### Crystals of three elements compared by densities of states near the Fermi level

The table lists the densities of states near the Fermi level of 8 crystals of three elements, calculated with LDA in VASP. The crystal structures had been relaxed with PBEsol before these calculations. The mean atomic mass is not a result of the calculations. It follows directly from the chemical formula.

| crystal | structure | DOS within 0.2 eV of the Fermi level (states/eV per atom) | mean atomic mass (u) |
|---|---|---|---|
| YNbFe4 | F-43m | 1.20 | 67.53 |
| Co3Au3Sn2 | R-3m | 1.00 | 125.64 |
| MnCrP2 | Pnnm | 0.69 | 42.22 |
| TiNb3N4 | R-3m | 0.48 | 47.83 |
| NiPdGe2 | P2_1/m | 0.35 | 77.59 |
| Al4CuRu | P4/mmm | 0.35 | 45.42 |
| Y3Si2Br | P-3m1 | 0.33 | 67.13 |
| In2CO | P-6m2 | 0.13 | 64.41 |

No clear relation between the mean atomic mass and the density of states near the Fermi level can be seen in this table. Although YNbFe4 and Y3Si2Br are close in mean atomic mass, at 67.53 u and 67.13 u, their density of states near the Fermi level values of 1.20 states/eV per atom and 0.33 states/eV per atom are clearly different. The density of states near the Fermi level ranges from 0.13 states/eV per atom for In2CO to 1.20 states/eV per atom for YNbFe4.